Each row of the table is one of 7 films with (11-20) faces, with its minimum direct gap and electron affinity as obtained from r2SCAN+D3(BJ) calculations in the unnamed code. Before these calculations, the structures had been relaxed with a different method, PBE.

```
crystal             crystal structure    film  minimum direct gap (eV)  electron affinity (eV)
In4CdAs4S(11-20)                  R3m   4.3 Å                     1.83                    3.58
ZnHg4S5(11-20)                    R3m   6.2 Å                     1.33                    4.61
Zn2Cd2Te3Se(11-20)                R3m  11.1 Å                     1.67                    3.91
Ga4SbAsP2(11-20)                  R3m  10.2 Å                     1.08                    4.15
GaInAsN(11-20)                    R3m   3.7 Å                     1.78                    3.91
AlGaIn2N4(11-20)                 P3m1   8.4 Å                     1.10                    4.41
Zn3CdO4(11-20)                   P3m1   5.0 Å                     1.64                    4.43
```

The two ends of the electron affinity column are ZnHg4S5(11-20), whose value of 4.61 eV is the largest, and In4CdAs4S(11-20), whose value of 3.58 eV is the smallest. Across most of the table, the crystals with a larger electron affinity are the ones with a smaller minimum direct gap.

Ga4SbAsP2(11-20) and ZnHg4S5(11-20) are one counterexample. The electron affinity of ZnHg4S5(11-20) (4.61 eV) is larger than that of Ga4SbAsP2(11-20) (4.15 eV), but the minimum direct gap of ZnHg4S5(11-20) (1.33 eV) is larger than that of Ga4SbAsP2(11-20) (1.08 eV). For AlGaIn2N4(11-20) the electron affinity is 4.41 eV, and for Zn3CdO4(11-20) it is 4.43 eV, which is almost the same. The minimum direct gap, on the other hand, is 1.10 eV for AlGaIn2N4(11-20) and 1.64 eV for Zn3CdO4(11-20).